For 8 crystals that contain tin, the maximum zone-centre phonon frequency without LO shift and density were calculated with r2SCAN. The calculations were run in the unnamed plane-wave code, and the results are collected in the table below.

\begin{tabular}{lrrr}
\hline
crystal & structure & max. phonon at Γ, no LO shift (cm⁻¹) & density (g/cm³) \\
\hline
HfPtSn & half-Heusler & 171.4 & 12.80 \\
Mg3ZnSn2O8 & R-3m & 720.6 & 5.28 \\
SnSiO4 & P2 & 1078.0 & 4.19 \\
AuSn & NiAs type & 154.8 & 11.40 \\
ZnSnO3 & C2/m & 690.2 & 6.32 \\
Si4SnC5 & I-4 & 828.4 & 4.29 \\
HfSnS4 & Imma & 335.9 & 4.99 \\
WSnO5 & Pmc2\_1 & 1035.5 & 5.75 \\
\hline
\end{tabular}

The density ranges from 4.19 g/cm³ for SnSiO4 to 12.80 g/cm³ for HfPtSn. In general, the density falls as the maximum zone-centre phonon frequency without LO shift rises, though not in every case. The tendency does not hold for WSnO5 and HfSnS4: WSnO5 has the higher maximum zone-centre phonon frequency without LO shift, 1035.5 cm⁻¹ against 335.9 cm⁻¹, but a higher density, 5.75 g/cm³ against 4.99 g/cm³.